## Calculated refractive index, static permittivity and minimum direct gap of crystals that contain carbon

The table lists refractive index, static permittivity and minimum direct gap for 8 crystals that contain carbon, calculated with r2SCAN in the unnamed code.

\begin{tabular}{lrrrr}
\hline
crystal & structure & long-wavelength refractive index & static relative permittivity & minimum direct gap (eV) \\
\hline
Al4C3 & R-3m & 2.69 & 16 & 2.40 \\
GeC & P6\_3mc & 2.75 & 11 & 3.51 \\
SiC & P6\_3mc & 2.57 & 10 & 3.78 \\
SiC & zinc blende & 2.55 & 10 & 5.05 \\
CaZnC2O6 & R-3 & 1.70 & 9 & 5.71 \\
CaCdC2O6 & R-3 & 1.69 & 9 & 5.04 \\
CaMgC2O6 & R-3 & 1.63 & 7 & 6.25 \\
CuCSN & R3m & 2.14 & 5 & 2.81 \\
\hline
\end{tabular}

The refractive index and the minimum direct gap tend to move in opposite directions: a higher refractive index mostly comes with a smaller minimum direct gap. Compare SiC (P6_3mc) and CuCSN: the refractive index is higher for SiC (P6_3mc) (2.57, against 2.14), but the minimum direct gap is larger (3.78 eV, against 2.81 eV). The 3 crystals that contain calcium have a mean minimum direct gap of 5.67 eV, the others one of 3.51 eV.